# Table of point defects in crystals that contain oxygen with their distance to the site's neighbours and change in volume per atom

The table lists the distance to the site's neighbours and change in volume per atom of 8 point defects in crystals that contain oxygen, calculated with SevenNet-l3i5+D3(BJ) in SevenNet.

```
crystal,crystal structure,defect,mean distance to neighbours (Å),change in volume (%)
SrHfO3,I4/mcm,"V-doped, cell of 40 atoms",1.992,-1.65
Mg3Nb6O11,P-3m1,"W-doped, cell of 40 atoms",2.187,-0.09
MgO,rock salt,"Cu-doped, cell of 32 atoms",2.122,0.47
LiCoO2,R-3m,"Cr-doped, +2% biaxial strain in the (0001) plane, cell of 52 atoms",2.008,0.50
NaNbO3,R3c,"N-doped, cell of 30 atoms",1.941,0.82
MgZn3O4,I222,"F-doped, −1.5% biaxial strain in the (100) plane, cell of 32 atoms",2.186,1.19
Ba2SrHf3O9,Cmmm,"Cl-doped, cell of 30 atoms",2.521,3.66
GeO2,Pbcn,"Ag-doped, cell of 24 atoms",2.056,3.89
```

Across the table, the distance to the site's neighbours and the change in volume per atom vary without any evident connection. The change in volume per atom ranges from -1.65 % for V-doped SrHfO3 to 3.89 % for Ag-doped GeO2.